Here we collect the effective hole mass and volume per atom of 13 crystals of space group Imm2. The values come from calculations with PBEsol, run in GPAW.

\begin{tabular}{lrr}
\hline
crystal & hole mass (mₑ) & volume per atom (Å³) \\
\hline
Ti2SiSnO8 & 1.7 & 10.18 \\
Zr2SiSnO8 & 1.7 & 11.31 \\
ZrSi2GeO8 & 1.6 & 9.55 \\
Si2GeSnO8 & 1.3 & 9.37 \\
Mg2Zn3O5 & 1.2 & 11.85 \\
In2B3N5 & 0.8 & 8.87 \\
Mg2Pb3SeS4 & 0.4 & 23.14 \\
Al5As2P3 & 0.3 & 21.46 \\
MgZn2Te3 & 0.2 & 29.60 \\
ZnCd2SeS2 & 0.2 & 23.75 \\
B3SbAsP & 0.2 & 14.16 \\
Si3Ge7 & 0.1 & 22.03 \\
AlGa2Sb3 & 0.1 & 28.74 \\
\hline
\end{tabular}

In this table, the volume per atom of MgZn2Te3 is the largest, at 29.60 Å³. That of In2B3N5 is the smallest, at 8.87 Å³. Crystals with a larger volume per atom mostly have a smaller effective hole mass. Zr2SiSnO8 and In2B3N5 go against this trend. Zr2SiSnO8 has the larger volume per atom of the two, 11.31 Å³ against 8.87 Å³. Yet its effective hole mass is larger: 1.7 mₑ against 0.8 mₑ. Crystals that contain oxygen number 5. On average their volume per atom is 10.45 Å³, against 21.47 Å³ for the others.